For 15 crystals that contain silicon, Fermi velocities were calculated with PBE in FLEUR, and the table gives the results. Structures come from an earlier relaxation with PBEsol. The mean atomic masses are fixed by the formulas and were not calculated.

```
crystal	mean atomic mass (u)	mean Fermi velocity (×10⁵ m/s)
NiMoSi2 (P4/mmm)	52.70	5.109
TaSiC2 (P-4m2)	58.26	4.137
Ti2CdSi (Pmmm)	59.06	2.430
NbNiSi (half-Heusler)	59.89	3.160
VRuSi (half-Heusler)	60.03	2.315
LaSi2 (P6/mmm)	65.03	5.812
HfTiSi2 (Pmmm)	70.63	4.542
InSi (I-4m2)	71.45	10.336
SrCdSi (P-6m2)	76.04	4.270
HfNbSi2 (R-3m)	81.89	4.014
HfTaSi2 (R-3m)	103.90	5.408
TaSi (I-4m2)	104.52	6.453
EuSiSb2 (P3m1)	105.89	2.864
PtSi (wurtzite)	111.58	9.679
PtWSi (half-Heusler)	135.67	2.890
```

InSi has the highest Fermi velocity in the table, 10.336 ×10⁵ m/s. The lowest belongs to VRuSi, with 2.315 ×10⁵ m/s. In these data, mean atomic mass does not follow Fermi velocity in any clear way.